# Table: density, volume per atom and band gap of crystals with the cubic perovskite structure

We calculated density, volume per atom and band gap for 10 crystals with the cubic perovskite structure. The method was vdW-DF-C09 and the program was SIESTA. The results are collected in the table below. The mean atomic mass follows from the formula alone. No calculation of the crystal is needed for it.

\begin{tabular}{lrrrr}
\hline
crystal & density (g/cm³) & volume per atom (Å³) & band gap (eV) & mean atomic mass (u) \\
\hline
KMgF3 & 3.1 & 12.927 & 7.07 & 24 \\
TlCdCl3 & 5.1 & 27.393 & 1.84 & 85 \\
SrZrO3 & 5.3 & 14.185 & 3.23 & 45 \\
SrCoO3 & 6.0 & 10.827 & 0.00 & 39 \\
BaTiO3 & 6.1 & 12.637 & 1.77 & 47 \\
BaSnO3 & 7.1 & 14.311 & 0.32 & 61 \\
BaMoO3 & 7.2 & 13.063 & 0.00 & 56 \\
BaPbO3 & 8.0 & 16.203 & 0.00 & 79 \\
SnPbO3 & 8.9 & 13.950 & 0.69 & 75 \\
BaTaO3 & 8.9 & 13.607 & 0.00 & 73 \\
\hline
\end{tabular}

For most crystals here, the mean atomic mass and the volume per atom change in the same direction. A higher mean atomic mass usually comes with a larger volume per atom. Not every pair fits. Compare BaMoO3 (mean atomic mass 56 u, volume per atom 13.063 Å³) with SrZrO3 (mean atomic mass 45 u, volume per atom 14.185 Å³). The mean atomic mass is higher for BaMoO3, and yet the volume per atom is smaller. Of all the crystals here, TlCdCl3 has the largest volume per atom, with 27.393 Å³. The smallest volume per atom is found for SrCoO3, with 10.827 Å³.